Calculations with r2SCAN in the unnamed plane-wave code were carried out for 12 crystals that contain silver, and the resulting shear modulus, Debye temperature and mean nearest-neighbour distance are collected in the table. Calculations of this type do not establish that the crystals can be made, and a number of them exist only on paper.

```
crystal       structure  shear modulus (GPa)  elastic Debye temperature (K)  mean nearest-neighbour distance (Å)
Cu3AgO2            R-3m                 9.39                         168.86                               1.8918
Cu3AgSO             R3m                 9.73                         171.78                               1.9529
TaNbAg2O6            R3                44.08                         343.07                               2.0111
CuAgSi4P6            Cm                53.24                         488.33                               2.2502
AgSi2P3              Cm                45.56                         435.76                               2.2634
Ga2CuAgTeSe3         P1                23.53                         233.16                               2.4750
Ga2CuAgTe3Se         P1                22.74                         217.86                               2.5268
Ag2HgSnTe3S          Cc                12.90                         152.41                               2.6264
InAgTeSe           Pmm2                13.57                         164.05                               2.6840
TaAgPt3              Cm                85.25                         286.99                               2.7483
Zr2Ti2CuAg         P4mm                43.27                         319.50                               2.7990
ThLaAg4          P6/mmm                23.61                         184.89                               2.9694
```

Shear modulus and Debye temperature follow each other loosely: the crystals with a higher shear modulus are mostly those with a higher Debye temperature. An exception is found for Ag2HgSnTe3S and Cu3AgO2: Ag2HgSnTe3S has the higher shear modulus of the two (12.90 GPa against 9.39 GPa), yet its Debye temperature is lower (152.41 K against 168.86 K). The 4 crystals that contain tellurium have a mean shear modulus of 18.18 GPa. For the remaining crystals it is 39.27 GPa. Of all entries, TaAgPt3 has the highest shear modulus, at 85.25 GPa, while Cu3AgO2 has the lowest shear modulus, at 9.39 GPa.